**Table of mean nearest-neighbour distance, minimum direct gap and formation energy for crystals that contain yttrium**

Below you find the mean nearest-neighbour distance, minimum direct gap and formation energy for 10 crystals that contain yttrium. The numbers are calculated values. We used PBEsol in Quantum ESPRESSO 7.5.

| crystal | structure | mean nearest-neighbour distance (Å) | minimum direct gap (eV) | formation energy (eV/atom) |
|---|---|---|---|---|
| YAlInN3 | P2_1 | 2.00 | 2.192 | −1.037 |
| YScHf2O7 | C2 | 1.99 | 4.568 | −3.532 |
| Y2MoGeS8 | I-4m2 | 2.30 | 0.786 | −1.030 |
| KYCdN2 | P-4m2 | 2.44 | 1.198 | −0.412 |
| Y6ScInN8 | R-3m | 2.38 | 0.777 | −1.638 |
| Na3Y2ScO6 | C2/m | 2.24 | 4.470 | −2.878 |
| YIn2N3 | P-3m1 | 2.35 | 0.992 | −0.546 |
| Y5InN6 | C2/m | 2.40 | 1.061 | −1.538 |
| Y4Sc3GaN8 | P2/m | 2.27 | 0.169 | −1.670 |
| Y3TaO7 | C222_1 | 2.09 | 3.798 | −3.513 |

- KYCdN2 has the largest mean nearest-neighbour distance in the table, at 2.44 Å. YScHf2O7 has the smallest mean nearest-neighbour distance, at 1.99 Å.
- In most cases a larger mean nearest-neighbour distance goes with a higher formation energy.
- Take Y4Sc3GaN8 and YAlInN3. The mean nearest-neighbour distance of Y4Sc3GaN8 is larger, 2.27 Å against 2.00 Å. But its formation energy is lower, −1.670 eV/atom against −1.037 eV/atom.
- A similar mean nearest-neighbour distance does not mean a similar formation energy. YAlInN3 and YScHf2O7 show this: 2.00 Å and 1.99 Å for the mean nearest-neighbour distance, but −1.037 eV/atom and −3.532 eV/atom for the formation energy.